### Density, formation energy and mean nearest-neighbour distance in a set of crystals that contain gallium

For 12 crystals that contain gallium, the density, formation energy and mean nearest-neighbour distance were calculated with PBEsol using the unnamed code, and the results are collected in the table below. The mean atomic mass is not a calculated result but follows directly from the chemical formula.

| crystal | structure | density (g/cm³) | mean atomic mass (u) | formation energy (eV/atom) | mean nearest-neighbour distance (Å) |
|---|---|---|---|---|---|
| ScGaP2O8 | P-4 | 2.45 | 25.4 | −2.5128 | 1.599 |
| GaPO4 | I-4 | 3.03 | 27.4 | −2.1788 | 1.590 |
| Al4GaCo5 | P4/mmm | 6.95 | 47.2 | −0.5644 | 2.445 |
| AlGa3In2P6 | P3m1 | 4.12 | 54.3 | −0.3384 | 2.383 |
| AlGaIn2P4 | Cm | 4.12 | 56.3 | −0.3348 | 2.404 |
| Al2Ga4Sb3P3 | P3m1 | 4.49 | 65.9 | −0.1746 | 2.454 |
| SrTiGa4 | P6/mmm | 5.73 | 69.1 | −0.3503 | 2.640 |
| Ga2SbP | F-43m | 5.01 | 73.0 | −0.1834 | 2.448 |
| Al2GaSb2As | P3m1 | 4.57 | 73.7 | −0.1921 | 2.555 |
| Al3GaGeSb2Te | Cm | 4.44 | 74.3 | −0.1319 | 2.535 |
| Ga3Ir | P4_2/mnm | 9.58 | 100.3 | −0.3479 | 2.446 |
| La2GaIn | P4/mmm | 6.97 | 115.6 | −0.5407 | 3.262 |

There is a general tendency for the mean atomic mass to be higher where the density is higher, although the pattern is not strict. An exception is Al4GaCo5 compared with Al3GaGeSb2Te: although the density of Al4GaCo5 is higher (6.95 g/cm³ against 4.44 g/cm³), its mean atomic mass is lower (47.2 u against 74.3 u). The less dense crystal is Al3GaGeSb2Te, even though its atoms are heavier than those of Al4GaCo5. This is because they take up more space (27.8 Å³ per atom, compared with 11.3 Å³). Comparing Al4GaCo5 with La2GaIn shows that similar densities (6.95 g/cm³, 6.97 g/cm³) can coexist with quite different mean atomic masses (47.2 u, 115.6 u).